Data brief: volume per atom, density and formation energy of crystals that contain silicon

This brief records the volume per atom, density and formation energy calculated for 15 crystals that contain silicon. All values came from PBEsol calculations run in GPAW.

| crystal | structure | volume per atom (Å³) | density (g/cm³) | formation energy (eV/atom) |
|---|---|---|---|---|
| HfSi5SnC5 | P3m1 | 12.946 | 5.32 | 0.13 |
| ZrCo6Si3Ge3 | P-6m2 | 12.278 | 7.77 | −0.57 |
| MgSiN2 | P3m1 | 10.905 | 3.06 | −0.90 |
| BaLi4MgSi2 | Pmm2 | 20.697 | 2.46 | −0.20 |
| CoNiSi2Ge2 | R-3m | 13.772 | 6.41 | −0.37 |
| Be2SiSnSb2As2 | P1 | 22.928 | 5.05 | −0.04 |
| Pd4SiGe3 | Pm | 15.538 | 8.97 | −0.54 |
| Si3Sn6C | Cm | 25.037 | 5.36 | 0.38 |
| YZnSi | P-62m | 18.515 | 5.45 | −0.59 |
| MoSi4C5 | P3m1 | 10.851 | 4.11 | 0.00 |
| VW2Si6 | Fmmm | 13.177 | 8.22 | −0.47 |
| Pd6SiGe2 | P-6 | 14.526 | 10.31 | −0.63 |
| Si2C | Fd-3m | 10.976 | 3.44 | 0.61 |
| WSiAs | P4/nmm | 15.241 | 10.42 | −0.14 |
| Y3Si2F | P-4m2 | 22.672 | 4.17 | −1.16 |

Of all entries, Si2C gave the highest formation energy (0.61 eV/atom) and Y3Si2F the lowest (−1.16 eV/atom). Sorting by the formation energy did not bring the density into any clear order here. The mean formation energy was 0.28 eV/atom for the 4 crystals that contain carbon and −0.51 eV/atom for all other entries.